# Phonon-limited resistivity at 300 K and elastic constant C12 for a set of crystals that contain niobium

Below are phonon-limited resistivity at 300 K and elastic constant C12 for 9 crystals that contain niobium, as obtained from calculations with PBEsol in the unnamed code.

| crystal | resistivity from phonons at 300 K (μΩ cm) | C12 (GPa) |
|---|---|---|
| TaNbSi4 (P4/mmm) | 10.72 | 159.1 |
| Ta2NbN3 (P-6) | 11.27 | 220.8 |
| NbAl5Ni4 (P4/mmm) | 12.81 | 127.2 |
| NbAl3Ni2 (P4/mmm) | 13.21 | 104.4 |
| NbMoSi4 (P4/mmm) | 17.21 | 149.7 |
| ZrNbMoC2 (R3m) | 24.14 | 103.8 |
| TaNbN (P4/nmm) | 25.67 | 185.2 |
| Nb3Ir (Pm-3n) | 39.45 | 133.9 |
| Nb2V2CN3 (P3m1) | 48.76 | 202.2 |

The highest elastic constant C12 in the table belongs to Ta2NbN3 (220.8 GPa), the lowest to ZrNbMoC2 (103.8 GPa). Sorting the entries by elastic constant C12 does not produce any clear trend in phonon-limited resistivity at 300 K. Mean elastic constant C12: 202.7 GPa for the 3 crystals that contain nitrogen, 129.7 GPa for the remaining ones.